### Point defects in crystals that contain sulfur: distance to the site's neighbours, change in volume per atom and substitution energy

Below are distance to the site's neighbours, change in volume per atom and substitution energy of 7 point defects in crystals that contain sulfur, calculated with PBEsol using CP2K.

```
crystal       crystal structure                      defect  mean distance to neighbours (Å)  change in volume (%)  substitution energy (eV)
TiSnS4                     Imma  Bi-doped, cell of 36 atoms                             2.77                  1.99                      0.41
CdHgS2                   P6_3mc  Te-doped, cell of 32 atoms                             2.77                  2.12                      0.73
CdS                 zinc blende  Re-doped, cell of 32 atoms                             2.26                 -0.75                      3.98
Sc2CdS4                  spinel  Cu-doped, cell of 28 atoms                             2.33                 -2.92                      1.36
CdAg2SnSe2S2               Fmm2  As-doped, cell of 32 atoms                             2.58                  0.55                      1.31
ZnCdSeS                     R3m   B-doped, cell of 32 atoms                             1.96                  2.50                      2.96
Hf2Sn2TeS7                   Cm  Sc-doped, cell of 24 atoms                             2.56                 -0.85                      0.09
```

Re-doped CdS has the highest substitution energy (3.98 eV), Sc-doped Hf2Sn2TeS7 the lowest (0.09 eV). The substitution energy and the distance to the site's neighbours tend to move in opposite directions: higher substitution energy, smaller distance to the site's neighbours.

Compare Te-doped CdHgS2 and Sc-doped Hf2Sn2TeS7: the substitution energy of Te-doped CdHgS2 is higher (0.73 eV against 0.09 eV), while its distance to the site's neighbours is larger (2.77 Å against 2.56 Å). The 3 crystals that contain tin have a mean substitution energy of 0.60 eV, the others 2.26 eV. Energies refer to neutral defects, and the pure elements serve as the reservoir for exchanged atoms.